Table of shear modulus, mean nearest-neighbour distance, elastic constant C11 and bulk modulus for crystals of three elements

In this exercise we look at 7 crystals of three elements. Their shear modulus, mean nearest-neighbour distance, elastic constant C11 and bulk modulus were calculated with rVV10, using Quantum ESPRESSO 7.5, and are listed in the table.

```
crystal       structure  shear modulus (GPa)  mean nearest-neighbour distance (Å)  C11 (GPa)  bulk modulus (GPa)
TaMo3C4           Pm-3m               164.61                                2.213     629.53               313.4
Ti3TaC4           Pm-3m               193.56                                2.199     546.49               263.9
HfPtSi     half-Heusler                58.77                                2.664     209.68               154.4
Li2CdSi         Heusler                16.05                                2.764      44.53                41.1
Li2CdGe         Heusler                17.17                                2.799      46.05                39.4
SrCaTe2          P4/mmm                22.74                                3.283      65.24                36.6
Sc2Ge2Te5         P-3m1                21.04                                2.958      74.77                36.2
```

Of all the crystals listed, TaMo3C4 has the highest elastic constant C11 (629.53 GPa) and Li2CdSi the lowest (44.53 GPa). A higher shear modulus mostly goes with a higher elastic constant C11 in this table. Ti3TaC4 goes against this tendency. Its shear modulus is higher than that of TaMo3C4 (193.56 GPa against 164.61 GPa), yet its elastic constant C11, 546.49 GPa, is lower than the 629.53 GPa of TaMo3C4.